The table lists the mean nearest-neighbour distance, electron affinity and surface energy of 11 films that contain sulfur. All values were calculated with LDA in GPAW.

```
crystal,crystal structure,film,mean nearest-neighbour distance (Å),electron affinity (eV),surface energy (J/m²)
CdHgTeS(11-20),P3m1,8.7 Å,2.526,4.58,0.24
ZnS(10-10),wurtzite,13.0 Å,2.248,3.84,0.60
AgGaS2(110),I-42d,5.9 Å,2.279,4.56,0.56
SrS(001),rock salt,17.7 Å,2.935,2.57,0.51
NaLuS2(11-20),R-3m,3.8 Å,2.539,3.00,0.84
Na2S(110),antifluorite,20.3 Å,2.737,2.60,0.48
Pb3SeS2(11-20),P-3m1,4.2 Å,2.687,3.45,0.34
NaNbSeS(11-20),P-6m2,8.5 Å,2.518,3.78,1.44
In2S3(0001),R-3c,5.8 Å,2.428,4.82,0.43
Pt2TeSeS2(010),Cm,3.8 Å,2.259,4.59,0.79
La2S3(010),Pnma,8.2 Å,2.718,3.56,1.06
```

A trend links the two properties. When the electron affinity is larger, the mean nearest-neighbour distance is usually smaller. In2S3(0001) and ZnS(10-10) go against this trend. The electron affinity of In2S3(0001) is larger (4.82 eV against 3.84 eV). Yet its mean nearest-neighbour distance is larger: 2.428 Å against 2.248 Å.

Likewise, La2S3(010) has a larger electron affinity than NaLuS2(11-20) (3.56 eV vs. 3.00 eV) but a larger mean nearest-neighbour distance (2.718 Å vs. 2.539 Å). The largest mean nearest-neighbour distance in the table belongs to SrS(001) (2.935 Å). The smallest mean nearest-neighbour distance belongs to ZnS(10-10) (2.248 Å).